Each row gives band gap, mean nearest-neighbour distance and electron affinity for one of 10 films that contain oxygen. The numbers were calculated with PBEsol, using Quantum ESPRESSO 7.5.

| crystal | crystal structure | film | band gap (eV) | mean nearest-neighbour distance (Å) | electron affinity (eV) |
|---|---|---|---|---|---|
| SrZrO3(001) | Pnma | 8.6 Å | 3.570 | 2.111 | 2.27 |
| YAlO3(11-20) | P3m1 | 9.9 Å | 3.348 | 1.856 | 2.60 |
| ZrSiO4(100) | I-4m2 | 9.3 Å | 2.785 | 1.812 | 2.64 |
| AlGaO3(110) | C2/m | 8.7 Å | 2.659 | 1.793 | 4.11 |
| Na3VO4(100) | I-42m | 12.5 Å | 2.496 | 1.912 | 2.91 |
| YVPb2O6(010) | Amm2 | 9.3 Å | 2.365 | 1.973 | 3.74 |
| LaTaN2O(110) | Fmmm | 5.6 Å | 2.005 | 2.029 | 2.10 |
| BaSrTiO4(100) | I4mm | 5.9 Å | 1.778 | 2.129 | 1.86 |
| BaO(110) | rock salt | 9.8 Å | 1.442 | 2.601 | 1.22 |
| HfSnO4(100) | Cmmm | 10.2 Å | 1.132 | 2.018 | 6.16 |

Where the electron affinity is larger, the mean nearest-neighbour distance is usually smaller. Compare HfSnO4(100) (electron affinity 6.16 eV, mean nearest-neighbour distance 2.018 Å) with ZrSiO4(100) (electron affinity 2.64 eV, mean nearest-neighbour distance 1.812 Å). Here the crystal with the larger electron affinity has the larger mean nearest-neighbour distance. The comparison of YVPb2O6(010) with YAlO3(11-20) gives one more exception. Here YVPb2O6(010) has the larger electron affinity of the two, at 3.74 eV compared with 2.60 eV. But YVPb2O6(010) has a larger mean nearest-neighbour distance, at 1.973 Å compared with 1.856 Å for YAlO3(11-20).